For 16 gallium vacancies, the maximum atomic spin moment, defect formation energy and maximum gap near the Fermi level were calculated with PBEsol using Quantum ESPRESSO 7.5, and the results are given below.

| crystal | crystal structure | defect | max. spin moment of an atom (μB) | defect formation energy (eV) | max. gap near the Fermi level (eV) |
|---|---|---|---|---|---|
| AlGa5N6 | P31m | Ga vacancy (site 1 of 2), cell of 35 atoms | 0.46 | 7.611 | 1.690 |
| Al2Ga3N5 | Cm | Ga vacancy (site 1 of 3), cell of 29 atoms | 0.45 | 7.570 | 1.811 |
| Sc2GaN3 | P3m1 | Ga vacancy (site 1 of 2), cell of 35 atoms | 0.51 | 6.586 | 1.105 |
| GaBO3 | R-3c | Ga vacancy, cell of 39 atoms | 0.19 | 10.219 | 4.247 |
| GaAl3N4 | P-43m | Ga vacancy, cell of 31 atoms | 0.44 | 7.653 | 2.606 |
| AlGaO3 | R32 | Ga vacancy, cell of 39 atoms | 0.38 | 9.032 | 3.756 |
| Ga2CdSe4 | I-4 | Ga vacancy (site 1 of 2), cell of 34 atoms | 0.23 | 3.317 | 0.238 |
| ScGaInN3 | Imm2 | Ga vacancy, −2.4% biaxial strain in the (001) plane, cell of 29 atoms | 0.51 | 7.432 | 0.966 |
| AlGa2N3 | Imm2 | Ga vacancy, cell of 29 atoms | 0.45 | 7.562 | 1.815 |
| AlGaCu2O4 | P-3m1 | Ga vacancy, cell of 31 atoms | 0.22 | 6.684 | 1.511 |
| Ga5InN6 | R3 | Ga vacancy (site 2 of 3), cell of 23 atoms | 0.54 | 7.600 | 0.613 |
| GaInCu2O4 | P-3m1 | Ga vacancy, cell of 31 atoms | 0.21 | 6.381 | 0.283 |
| GaInO3 | P6_3/mmc | Ga vacancy, cell of 29 atoms | 0.44 | 9.709 | 1.438 |
| BaCaGa4O8 | Imm2 | Ga vacancy, cell of 27 atoms | 0.54 | 9.655 | 2.743 |
| SrLaGaO4 | I4mm | Ga vacancy, cell of 34 atoms | 0.29 | 8.504 | 3.028 |
| GaAlN2 | Cm | Ga vacancy (site 1 of 3), cell of 35 atoms | 0.45 | 7.657 | 2.201 |

The defect formation energy ranges from 3.317 eV for the Ga vacancy in Ga2CdSe4 to 10.219 eV for the Ga vacancy in GaBO3. As a tendency, the defect formation energy grows with the maximum gap near the Fermi level across these crystals. Compare the Ga vacancy in GaAl3N4 and the Ga vacancy in GaInO3: the maximum gap near the Fermi level is 2.606 eV for the Ga vacancy in GaAl3N4 and 1.438 eV for the Ga vacancy in GaInO3, yet the defect formation energy of the Ga vacancy in GaAl3N4, 7.653 eV, is lower than that of the Ga vacancy in GaInO3, 9.709 eV. The mean defect formation energy is 8.598 eV among the 7 crystals that contain oxygen and 6.999 eV among the others.

All defects are neutral. Their energies are given for atoms exchanged with the pure elements.